### Transverse speed of sound and elastic constant C13 of crystals that contain carbon

For 19 crystals that contain carbon, the table gives transverse speed of sound and elastic constant C13. The values come from PET-OMat-S calculations run in UPET.

<table>
<tr><th>crystal</th><th>structure</th><th>transverse speed of sound (km/s)</th><th>C13 (GPa)</th></tr>
<tr><td>Ti4CN3</td><td>P4/mmm</td><td>5.77</td><td>135.2</td></tr>
<tr><td>TiAlCN</td><td>P4/mmm</td><td>5.76</td><td>159.8</td></tr>
<tr><td>Ti2VCN2</td><td>I4/mmm</td><td>5.63</td><td>130.8</td></tr>
<tr><td>Si7C</td><td>P-4m2</td><td>5.14</td><td>67.1</td></tr>
<tr><td>ZrCrCN</td><td>P4/mmm</td><td>4.60</td><td>90.5</td></tr>
<tr><td>TiSi2C3</td><td>I-4m2</td><td>4.56</td><td>125.8</td></tr>
<tr><td>Zr3CN</td><td>R3c</td><td>3.81</td><td>108.4</td></tr>
<tr><td>MnNiC2O6</td><td>R-3</td><td>3.70</td><td>69.7</td></tr>
<tr><td>TaNbV2CN3</td><td>P4mm</td><td>3.64</td><td>173.1</td></tr>
<tr><td>ZrTiWC2</td><td>R3m</td><td>3.62</td><td>125.2</td></tr>
<tr><td>TiTa2C2</td><td>R-3m</td><td>3.42</td><td>144.2</td></tr>
<tr><td>HfTaVC2</td><td>R3m</td><td>3.38</td><td>124.9</td></tr>
<tr><td>TaGeC2</td><td>R3m</td><td>3.03</td><td>89.8</td></tr>
<tr><td>TiTaNb2C2</td><td>P3m1</td><td>3.02</td><td>105.4</td></tr>
<tr><td>HfVSiC</td><td>P4/mmm</td><td>2.99</td><td>51.5</td></tr>
<tr><td>Ni2CN</td><td>P4/mmm</td><td>2.93</td><td>197.3</td></tr>
<tr><td>Ge3C</td><td>P-6m2</td><td>2.81</td><td>44.1</td></tr>
<tr><td>HfWC</td><td>P3m1</td><td>2.66</td><td>135.7</td></tr>
<tr><td>TiTaSiC</td><td>R3m</td><td>2.25</td><td>134.1</td></tr>
</table>

Transverse speed of sound ranges from 2.25 km/s for TiTaSiC up to 5.77 km/s for Ti4CN3. Elastic constant C13 does not follow transverse speed of sound in any clear way here. The transverse speed of sound barely separates MnNiC2O6 (3.70 km/s) from TaNbV2CN3 (3.64 km/s), whereas the elastic constant C13 does: 69.7 GPa against 173.1 GPa.

Whether each of these crystals can be made is not settled by such calculations, and some of them exist only on paper.